**Films with (010) faces that contain sulfur compared by band gap, electron affinity and ionisation energy**

The following values of the band gap, electron affinity and ionisation energy refer to 10 films with (010) faces that contain sulfur and were obtained from HSE06@PBE calculations performed with GPAW 26.7.0. Relaxation of the crystal structures had been carried out beforehand with PBEsol.

\begin{tabular}{lrrrrr}
\hline
crystal & crystal structure & film & band gap (eV) & electron affinity (eV) & ionisation energy (eV) \\
\hline
MgCd3Se2S2(010) & Cm & 8.4 Å & 2.7 & 3.9 & 6.6 \\
AgBi2S3Cl(010) & P2\_1/m & 9.9 Å & 2.1 & 3.8 & 5.9 \\
Ge5Te3S2(010) & Cm & 8.0 Å & 1.2 & 3.8 & 5.0 \\
Li2LuBiS4(010) & C2/m & 9.6 Å & 1.9 & 3.6 & 5.4 \\
Pb6SeS5(010) & C2/m & 12.6 Å & 1.4 & 3.4 & 4.8 \\
PbSO3(010) & P2\_1/m & 8.0 Å & 3.7 & 3.1 & 6.8 \\
BaCaSn2S4(010) & – & 12 Å, Ca at the surface & 2.4 & 2.3 & 4.7 \\
K3S2Cl3O7(010) & – & 8 Å, S at the surface & 4.7 & 2.3 & 7.0 \\
SrSO3(010) & P2\_1/m & 13.1 Å & 5.4 & 1.4 & 6.8 \\
K4C4S3N4O(010) & – & 13 Å, O at the surface & 5.3 & 1.1 & 6.4 \\
\hline
\end{tabular}

At the upper end of the band gap values stands SrSO3(010), with 5.4 eV. At the lower end stands Ge5Te3S2(010), with 1.2 eV. The band gap and the ionisation energy tend to increase together: where the band gap is larger, the ionisation energy is mostly higher too.

BaCaSn2S4(010) and Ge5Te3S2(010) illustrate that the relation is not strict: BaCaSn2S4(010) has the larger band gap of the two (2.4 eV against 1.2 eV), yet the lower ionisation energy (4.7 eV against 5.0 eV). A mean band gap of 4.8 eV is found for the 4 entries that contain oxygen, compared with 1.9 eV for the rest of the table.